### Calculated mean nearest-neighbour distance and density for a set of crystals of space group P3m1

UPET 0.3.1 calculations with PET-OMat-S+D3(BJ) give the mean nearest-neighbour distance and density of the 13 crystals of space group P3m1 listed here. The mean atomic mass requires no calculation beyond the formula.

<table>
<tr><th>crystal</th><th>mean atomic mass (u)</th><th>mean nearest-neighbour distance (Å)</th><th>density (g/cm³)</th></tr>
<tr><td>Al7GaN8</td><td>23.2</td><td>1.8951</td><td>3.65</td></tr>
<tr><td>MgZn5O6</td><td>37.3</td><td>1.9854</td><td>5.12</td></tr>
<tr><td>Zn3Se2S</td><td>64.4</td><td>2.3880</td><td>4.96</td></tr>
<tr><td>Ga7InSe7S</td><td>74.2</td><td>2.4790</td><td>4.99</td></tr>
<tr><td>Al2InAs3</td><td>65.6</td><td>2.4797</td><td>4.43</td></tr>
<tr><td>Ga3SbAs2</td><td>80.1</td><td>2.4901</td><td>5.35</td></tr>
<tr><td>AlGa2SbAs2</td><td>73.0</td><td>2.4911</td><td>4.85</td></tr>
<tr><td>AlGa2InSe4</td><td>74.6</td><td>2.5169</td><td>4.83</td></tr>
<tr><td>CdS</td><td>72.2</td><td>2.5384</td><td>4.76</td></tr>
<tr><td>Zn3Hg3Te5S</td><td>122.3</td><td>2.6377</td><td>6.76</td></tr>
<tr><td>LuY2Ni3Sb3</td><td>99.3</td><td>2.6835</td><td>8.15</td></tr>
<tr><td>In8Te3Se3S2</td><td>100.1</td><td>2.7060</td><td>5.40</td></tr>
<tr><td>Bi5SbSe6</td><td>136.7</td><td>2.9238</td><td>7.89</td></tr>
</table>

Where the mean nearest-neighbour distance is larger, the mean atomic mass is usually higher too. An exception is CdS: its mean nearest-neighbour distance is larger than that of Ga3SbAs2 (2.5384 Å against 2.4901 Å), yet its mean atomic mass is lower (72.2 u against 80.1 u). Extremes of mean nearest-neighbour distance: Bi5SbSe6 at 2.9238 Å and Al7GaN8 at 1.8951 Å.